### Point defects in crystals that contain oxygen and their maximum atomic spin moment, distance to the site's neighbours, maximum gap near the Fermi level and change in volume per atom

The following table gives the maximum atomic spin moment, distance to the site's neighbours, maximum gap near the Fermi level and change in volume per atom for 9 point defects in crystals that contain oxygen. Every entry is the result of a PBE calculation performed with the unnamed plane-wave code.

| crystal | crystal structure | defect | max. spin moment of an atom (μB) | mean distance to neighbours (Å) | max. gap near the Fermi level (eV) | change in volume (%) |
|---|---|---|---|---|---|---|
| Li2GeO3 | Cmc2_1 | Cl-doped, cell of 36 atoms | 0.128 | 2.3369 | 2.5 | 5.5 |
| NbBiO4 | Pnna | Cl-doped, cell of 48 atoms | 0.172 | 2.5696 | 2.8 | 4.5 |
| BaZrO3 | I4/mcm | La-doped, cell of 30 atoms | 0.183 | 2.3505 | 3.2 | 4.1 |
| BaSnP2O8 | C2/m | 25% Si | 0.255 | 1.6339 | 3.5 | 1.4 |
| MgZnO2 | P3m1 | N-doped, cell of 36 atoms | 0.459 | 2.0266 | 1.1 | 0.4 |
| MgZn2O3 | Cmc2_1 | 4.17% N | 0.467 | 2.0031 | 1.1 | 0.2 |
| TiO2 | C2/m | 3.12% N | 0.522 | 1.8832 | 1.4 | 0.4 |
| YTaO4 | P2/c | 6.25% N | 0.541 | 1.9500 | 2.7 | 0.9 |
| Si2GeO6 | C2 | 4.17% N | 0.542 | 1.7797 | 2.8 | 0.6 |

The distance to the site's neighbours ranges from 1.6339 Å for BaSnP2O8 with 25% Si to 2.5696 Å for Cl-doped NbBiO4. Looking down the table, I see that the crystals with a larger distance to the site's neighbours mostly show a smaller maximum atomic spin moment. A counterexample: YTaO4 with 6.25% N (distance to the site's neighbours 1.9500 Å, maximum atomic spin moment 0.541 μB) and BaSnP2O8 with 25% Si (distance to the site's neighbours 1.6339 Å, maximum atomic spin moment 0.255 μB). The distance to the site's neighbours of YTaO4 with 6.25% N is larger, yet its maximum atomic spin moment is larger.